Listed: Young's modulus, bulk modulus and Poisson's ratio of 7 crystals of space group P-6m2, computed with PBEsol in the unnamed plane-wave code.

| crystal | Young's modulus (GPa) | bulk modulus (GPa) | Poisson's ratio |
|---|---|---|---|
| ScAl3C3 | 61.55 | 130 | 0.42 |
| Mg2BrCl3 | 25.16 | 35 | 0.38 |
| Ca3SiTe | 42.34 | 37 | 0.31 |
| Nb3MoN4 | 465.64 | 348 | 0.28 |
| Nb4SeS3 | 253.52 | 184 | 0.27 |
| ThLuAl6 | 120.81 | 85 | 0.26 |
| Ta2W3C5 | 571.71 | 365 | 0.24 |

Of all entries, Ta2W3C5 has the highest Young's modulus (571.71 GPa) and Mg2BrCl3 the lowest (25.16 GPa). Where the Young's modulus is higher, the bulk modulus is usually higher as well. Against this trend, the bulk modulus of ThLuAl6 (85 GPa) is lower than that of ScAl3C3 (130 GPa), even though the Young's modulus of ThLuAl6 (120.81 GPa) is higher than that of ScAl3C3 (61.55 GPa).